Below are calculated values for 14 crystals that contain gallium. The table gives the effective hole mass and band gap, computed with AM05 in SIESTA. Before these calculations, the structures had been relaxed with r2SCAN.

```
crystal      structure  hole mass (mₑ)  band gap (eV)
GaAlP2          Pmc2_1           0.347          1.374
Al4GaAsP4          R3m           0.315          1.358
ZnAl3GaCdO8        R3m           0.979          2.954
AlGa2InO6           R3           1.590          2.628
GaAlAs2         Pmc2_1           0.195          1.157
GaAlSb2         Pmc2_1           0.113          0.581
AlGaIn3P5         Imm2           0.203          1.241
Ga2InAsP2           Cc           0.157          0.983
AlGa4P5            R3m           0.228          1.556
AlGaB2N4           R3m           0.645          2.614
GaIn2AsP2           Cc           0.119          0.633
ScAlGaInAs4         Pm           0.143          0.696
YScGaN3           Imm2           0.438          0.804
GaIn5As2P4          P1           0.096          0.463
```

As a tendency, the effective hole mass is larger in crystals whose band gap is larger. AlGaIn3P5 and YScGaN3 break the tendency. With 1.241 eV, AlGaIn3P5 has a larger band gap than YScGaN3, which has 0.804 eV. Yet the effective hole mass of AlGaIn3P5, 0.203 mₑ, is smaller than that of YScGaN3, 0.438 mₑ. AlGa2InO6 and AlGaB2N4 have nearly the same band gap, 2.628 eV and 2.614 eV. Their effective hole masses differ clearly, with 1.590 mₑ against 0.645 mₑ. Only one element differs along GaAlP2 0.347 mₑ, GaAlAs2 0.195 mₑ, GaAlSb2 0.113 mₑ, each time one row further down the group. Each step lowers the effective hole mass.